Below are the calculated mean nearest-neighbour distance and density of 12 crystals that contain cobalt. The calculations used r2SCAN as implemented in the unnamed code. The mean atomic mass is not a result of the calculations, but follows directly from the chemical formula.

```
crystal	mean nearest-neighbour distance (Å)	mean atomic mass (u)	density (g/cm³)
Co5Pd3Si8 (Cm)	2.280	52	6.9
Sr2CoCu2S2O2 (I4/mmm)	2.292	51	5.4
CoNiAsP (P3m1)	2.328	56	7.2
MnAlCoSi (F-43m)	2.418	42	6.4
FeCo2Si (Heusler)	2.425	50	7.6
V2CoRuGe2 (Pmn2_1)	2.430	68	8.3
Ga2Co3Sn2 (Immm)	2.495	79	8.8
Co3PtRh2 (Cm)	2.540	96	12.5
In8CoCuPd2 (I4/mmm)	2.686	104	8.3
Hf3VCo4 (Im-3m)	2.689	103	11.4
HfCo (CsCl type)	2.745	119	12.4
Hf2CoCu (P4/mmm)	2.747	120	12.5
```

On the whole, mean nearest-neighbour distance and density rise together in this table: where the mean nearest-neighbour distance is larger, the density is mostly higher too. A departure from this pattern is seen for Hf3VCo4 and Co3PtRh2. Their mean nearest-neighbour distances are 2.689 Å and 2.540 Å, so Hf3VCo4 has the larger mean nearest-neighbour distance, but the densities are 11.4 g/cm³ and 12.5 g/cm³, so the density of Hf3VCo4 is lower. The mean nearest-neighbour distance ranges from 2.280 Å for Co5Pd3Si8 to 2.747 Å for Hf2CoCu.

These results do not tell us whether all of the crystals can be made. Some of them exist only on paper.